Calculations with PBEsol in the unnamed code gave the band gap and ionisation energy shown below for 17 films with (100) faces that contain oxygen.

```
crystal,crystal structure,film,band gap (eV),ionisation energy (eV)
Li2VAlO4(100),Pmmn,6.0 Å,0.2,2.60
GdGa2InO6(100),–,"13 Å, Gd at the surface",1.6,5.89
SnSiO4(100),I-4,7.9 Å,3.1,8.41
SrHfO3(100),Pnma,11.6 Å,3.7,5.89
LuCrO3(100),Pnma,5.5 Å,0.4,4.00
ScGa2InO6(100),–,"13 Å, Sc at the surface",2.4,6.45
ThSO(100),P4/nmm,3.9 Å,3.3,6.50
ZrHf3O8(100),Cmmm,6.8 Å,4.0,7.47
ThSiO4(100),I4_1/amd,10.7 Å,4.4,6.92
KLaTiO4(100),P4/nmm,5.7 Å,2.4,4.28
HfTiO4(100),C2/m,18.1 Å,3.4,7.13
SiGeN2O(100),P2_1,19.2 Å,3.1,6.82
LiGeBO4(100),I-4,11.3 Å,3.5,7.22
Pb3O4(100),Pbam,6.8 Å,1.7,6.24
Ba2Cu2O3(100),C2/m,6.5 Å,1.7,3.42
Hf2N2O(100),C2/m,17.8 Å,1.9,4.88
ThHfSi2O8(100),I-4m2,10.3 Å,4.2,7.05
```

Of all entries, ThSiO4(100) has the largest band gap (4.4 eV). The smallest belongs to Li2VAlO4(100) (0.2 eV). Crystals with a larger band gap mostly have a higher ionisation energy as well. The tendency does not hold for ThSiO4(100) and SnSiO4(100). Although ThSiO4(100) has the larger band gap, 4.4 eV against 3.1 eV, its ionisation energy of 6.92 eV is lower than the 8.41 eV of SnSiO4(100). Another deviation occurs between SrHfO3(100) and SiGeN2O(100). The band gap is larger for SrHfO3(100) (3.7 eV) than for SiGeN2O(100) (3.1 eV), whereas the ionisation energy is lower for SrHfO3(100) (5.89 eV) than for SiGeN2O(100) (6.82 eV).